Formation energy, mean nearest-neighbour distance, density and maximum atomic spin moment of crystals of space group Imm2

Below are 6 crystals of space group Imm2 with their formation energy, mean nearest-neighbour distance, density and maximum atomic spin moment. All values were calculated with PBE using VASP.

| crystal | formation energy (eV/atom) | mean nearest-neighbour distance (Å) | density (g/cm³) | max. spin moment of an atom (μB) |
|---|---|---|---|---|
| TiWO4 | −2.3035 | 1.8963 | 4.469 | 0.83 |
| LiTiFeO4 | −2.2004 | 1.9682 | 4.011 | 3.69 |
| Mg3ZnCoO5 | −2.0105 | 2.1201 | 4.748 | 2.55 |
| Sr2IrS2O2 | −1.4404 | 2.2946 | 5.859 | 0.16 |
| CoNi2Cu4 | 0.0765 | 2.4827 | 8.893 | 1.62 |
| GdZn2AgPt2 | −0.6881 | 2.7195 | 12.336 | 6.80 |

Of all the entries, CoNi2Cu4 has the highest formation energy, at 0.0765 eV/atom. The lowest formation energy, −2.3035 eV/atom, is found for TiWO4. Where the formation energy is higher, the mean nearest-neighbour distance is mostly larger too. CoNi2Cu4 and GdZn2AgPt2 run against this: CoNi2Cu4 has the higher formation energy (0.0765 eV/atom against −0.6881 eV/atom), yet its mean nearest-neighbour distance is smaller, 2.4827 Å against 2.7195 Å.